## Calculated transverse speed of sound, bulk modulus and elastic constant C33 for crystals that contain boron

This table holds transverse speed of sound, bulk modulus and elastic constant C33 for 9 crystals that contain boron. The values come from PET-OMAD-S calculations run in UPET.

| crystal | transverse speed of sound (km/s) | bulk modulus (GPa) | C33 (GPa) |
|---|---|---|---|
| Ga3InB2Sb6 (P3m1) | 2.190 | 56.71 | 132 |
| AlB3As2P2 (R3m) | 4.532 | 117.56 | 287 |
| InB4Sb5 (R3m) | 1.890 | 68.15 | 88 |
| GaB2SbAs2 (P3m1) | 3.175 | 90.66 | 206 |
| Ga2BSb3 (P3m1) | 2.329 | 60.04 | 126 |
| AlBSbP (P3m1) | 3.441 | 87.19 | 220 |
| BSi2Sb (I-42d) | 3.647 | 93.83 | 143 |
| Hf3NbB8 (P6/mmm) | 4.447 | 230.16 | 346 |
| Al5BPN5 (P3m1) | 5.904 | 179.01 | 360 |

There is a tendency for the bulk modulus to be higher in crystals whose transverse speed of sound is higher. The tendency does not hold for Ga3InB2Sb6 and InB4Sb5. The transverse speed of sound of Ga3InB2Sb6 is higher, at 2.190 km/s against 1.890 km/s, but its bulk modulus is lower: 56.71 GPa against 68.15 GPa.